# Calculated mean nearest-neighbour distance and formation energy of crystals of space group P3m1

The mean nearest-neighbour distance and formation energy given below for 7 crystals of space group P3m1 were obtained from MACE-MPA-0 calculations performed with MACE 0.3.16. The mean atomic mass requires no calculation, being determined by the composition of each crystal. Calculations of this kind do not show whether all of these crystals can be made, and some of them exist only on paper.

```
crystal      mean atomic mass (u)  mean nearest-neighbour distance (Å)  formation energy (eV/atom)
ZnCdTe2                    108.25                               2.7435                       −0.48
BaGaSnH                     81.69                               2.2290                       −0.54
Ge5Sn                       80.31                               2.5027                        0.03
Ni2Pt2RuSi4                 80.11                               2.3592                       −0.28
Cd8SeS7                     75.17                               2.5844                       −0.64
YSc3In4N8                   49.69                               2.1509                       −0.80
Ti2V3MoN6                   35.71                               2.0805                       −1.13
```

Across the table, the mean nearest-neighbour distance is largest for ZnCdTe2 (2.7435 Å) and smallest for Ti2V3MoN6 (2.0805 Å). There is a broad tendency for the mean atomic mass to increase with the mean nearest-neighbour distance: entries with a larger mean nearest-neighbour distance mostly show a higher mean atomic mass. The trend does not hold for Cd8SeS7 and BaGaSnH. The mean nearest-neighbour distance is larger for Cd8SeS7 (2.5844 Å) than for BaGaSnH (2.2290 Å), but the mean atomic mass of Cd8SeS7, 75.17 u, is lower than the 81.69 u of BaGaSnH.